Crystals of space group P4/mmm: maximum zone-centre phonon frequency without LO shift, Young's modulus, Poisson's ratio and minimum optical phonon frequency

For 11 crystals of space group P4/mmm, the maximum zone-centre phonon frequency without LO shift, Young's modulus, Poisson's ratio and minimum optical phonon frequency were calculated with PET-OMat-S, using UPET 0.3.1, and the results are collected in the following table.

```
crystal   max. phonon at Γ, no LO shift (cm⁻¹)  Young's modulus (GPa)  Poisson's ratio  min. optical phonon at Γ (cm⁻¹)
Zn4Ni5Si                                   343                    151            0.332                             67.8
In4CuAu                                    150                     59            0.315                             60.9
ZrHfN2                                     486                    335            0.274                            169.4
Sc3InN4                                    596                    305            0.222                            117.8
SrZnO2                                     458                    127            0.284                           -112.4
ZnNi                                       251                    160            0.321                            213.4
Mn2PdIr                                    254                    162            0.305                            116.6
ZnFeCo2                                    280                    197            0.302                            179.1
Fe6PtGe                                    271                    122            0.353                            105.7
Zr3Mn                                      200                     51            0.416                             75.8
TaNbW2                                     232                    168            0.379                            130.8
```

Sc3InN4 stands at the upper end of the range, with a maximum zone-centre phonon frequency without LO shift of 596 cm⁻¹, and In4CuAu at the lower end, with 150 cm⁻¹. The Poisson's ratio and the maximum zone-centre phonon frequency without LO shift move in opposite directions in most cases, though not in every pair of crystals. One departure concerns Zn4Ni5Si and Mn2PdIr. With a Poisson's ratio of 0.332, Zn4Ni5Si exceeds Mn2PdIr (0.305), while its maximum zone-centre phonon frequency without LO shift, at 343 cm⁻¹, is higher than that of Mn2PdIr, at 254 cm⁻¹. In the phonon frequencies tabulated here, a negative entry denotes an imaginary frequency, which indicates that the structure is not stable in this form.